**Calculated values of lattice parameter b, mean nearest-neighbour distance and lattice parameter c across crystals of space group Ima2 that contain lead**

We report the lattice parameter b, mean nearest-neighbour distance and lattice parameter c of 9 crystals of space group Ima2 that contain lead. Every value results from a calculation with PBEsol in VASP 6.6.1.

```
crystal	b (Å)	mean nearest-neighbour distance (Å)	c (Å)
GePbB2C	6.45	1.8959	5.5906
In2Pb2O5	6.17	2.1661	5.9015
FeSiPb	6.25	2.5476	6.1190
FeGePb	6.39	2.6339	6.3067
ZrFePb	6.15	2.6172	6.3999
FeSnPb	6.63	2.7546	6.6182
InFePb	6.70	2.7474	6.6817
TaPbP2Cl	6.72	2.4798	6.6970
Pb2TeS	7.54	2.9692	8.1357
```

The lattice parameter b ranges from 6.15 Å for ZrFePb to 7.54 Å for Pb2TeS. The lattice parameter b and the lattice parameter c follow a common trend: where the lattice parameter b is larger, the lattice parameter c is usually larger too. GePbB2C and ZrFePb illustrate a departure: the lattice parameter b is 6.45 Å for GePbB2C and 6.15 Å for ZrFePb, but the lattice parameter c of GePbB2C (5.5906 Å) is smaller than that of ZrFePb (6.3999 Å).